Each row is one of 9 films that contain tin. The columns give the band gap, ionisation energy and electron affinity. These are calculated values (r2SCAN, VASP). The structures used here come from an earlier relaxation with PBEsol, which is another method.

```
crystal          crystal structure                    film  band gap (eV)  ionisation energy (eV)  electron affinity (eV)
NaSnN(11-20)                P6_3mc                  10.0 Å           0.87                    3.58                   2.709
BaSnS2(010)                 P2_1/c                  18.0 Å           2.04                    3.80                   1.759
Si2Sn(010)                    Imm2        12.3 Å, H-capped           0.79                    4.60                   3.804
SiGe4Sn(11-20)                P3m1         8.2 Å, H-capped           1.26                    4.65                   3.394
Si3Ge2Sn(11-20)               P3m1         8.1 Å, H-capped           1.41                    4.71                   3.300
MgSnO2(010)                 P2_1/m                   7.0 Å           2.05                    4.74                   2.692
Si3Sn(100)                    Pmma         7.9 Å, H-capped           1.15                    4.80                   3.652
ZnSnSbAs(110)                    –  9 Å, As at the surface           0.45                    4.93                   4.483
Ge3Sn(001)                    C2/m         7.2 Å, H-capped           1.33                    5.04                   3.711
```

Crystals with a larger electron affinity tend to have a smaller band gap. Take Ge3Sn(001) and NaSnN(11-20). The electron affinity of Ge3Sn(001) is larger (3.711 eV vs. 2.709 eV), but its band gap is larger (1.33 eV vs. 0.87 eV). This goes against the trend. The electron affinity spans from 1.759 eV for BaSnS2(010) to 4.483 eV for ZnSnSbAs(110).